**Calculation of volume per atom, effective hole mass and effective electron mass for crystals of space group Pm**

Calculations were carried out with VASP at the LAK level for 13 crystals of space group Pm. The volume per atom, effective hole mass and effective electron mass obtained are listed below. The column for the mean atomic mass is given by the formula and does not depend on the calculations.

\begin{tabular}{lrrrr}
\hline
crystal & volume per atom (Å³) & hole mass (mₑ) & electron mass (mₑ) & mean atomic mass (u) \\
\hline
AlGa2BN4 & 9.9 & 0.6 & 0.298 & 29.2 \\
ScGa2BN4 & 11.0 & 0.5 & 0.275 & 31.4 \\
Ga2InBN4 & 11.3 & 0.5 & 0.205 & 40.1 \\
GaIn2BN4 & 12.2 & 0.3 & 0.163 & 45.8 \\
ScZnAlSnN4 & 13.3 & 0.6 & 0.225 & 39.0 \\
BaTiSnPbO6 & 13.7 & 1.5 & 0.604 & 60.7 \\
Sc2ZnSnN4 & 14.5 & 2.4 & 0.224 & 41.3 \\
AlIn3N4 & 14.6 & 0.3 & 0.124 & 53.4 \\
Al3BAs2P2 & 19.6 & 0.4 & 0.394 & 37.9 \\
GaIn2BP4 & 21.1 & 0.3 & 0.226 & 54.3 \\
AlIn3P4 & 25.1 & 0.3 & 0.154 & 61.9 \\
Al5Ga2In3As10 & 25.4 & 0.2 & 0.097 & 68.4 \\
AlIn3As4 & 28.2 & 0.1 & 0.057 & 83.9 \\
\hline
\end{tabular}

Of all entries, AlIn3As4 has the largest volume per atom and AlGa2BN4 the smallest, with 28.2 Å³ and 9.9 Å³ respectively. The volume per atom and the mean atomic mass are found to rise together in most cases. Al3BAs2P2 goes against this: its volume per atom is larger than that of GaIn2BN4 (19.6 Å³ against 12.2 Å³), yet its mean atomic mass is lower (37.9 u against 45.8 u). A continuous increase of the volume per atom is found in the series AlIn3N4 14.6 Å³, AlIn3P4 25.1 Å³, AlIn3As4 28.2 Å³, where one element is successively replaced by the one below it in the same group.